Point defects in crystals that contain nitrogen: distance to the site's neighbours and change in volume per atom

For 11 point defects in crystals that contain nitrogen, the distance to the site's neighbours and change in volume per atom were calculated with PBEsol, using VASP, and are given below.

| crystal | crystal structure | defect | mean distance to neighbours (Å) | change in volume (%) |
|---|---|---|---|---|
| YN | rock salt | 6.25% Zr | 2.31 | -1.6 |
| Sc2AlInN4 | I-4m2 | Ga-doped, cell of 32 atoms | 2.24 | -0.9 |
| AlBN2 | P-4m2 | Si-doped, −1% biaxial strain in the (001) plane, cell of 32 atoms | 1.75 | -0.8 |
| Sc2GaN3 | Immm | O-doped, cell of 30 atoms | 2.27 | 0.0 |
| Hf4CN3 | Cmmm | B-doped, cell of 32 atoms | 2.29 | 1.1 |
| Sn3N4 | Fd-3m | Bi-doped, cell of 28 atoms | 2.22 | 2.3 |
| GaInN2 | P-4m2 | Hg-doped, cell of 32 atoms | 2.27 | 2.5 |
| Ge3N4 | I-43d | 12.5% O | 1.93 | 3.4 |
| Sc5InN6 | P-3m1 | Si-doped, cell of 36 atoms | 2.48 | 3.5 |
| GaInSbN | P3m1 | 25% Sn | 2.12 | 4.1 |
| ScInN2 | P2/m | 16.7% Se | 2.73 | 18.5 |

In this set of crystals, the distance to the site's neighbours gave no clear indication of the change in volume per atom. The calculated distance to the site's neighbours was largest for ScInN2 with 16.7% Se (2.73 Å) and smallest for Si-doped AlBN2 (1.75 Å).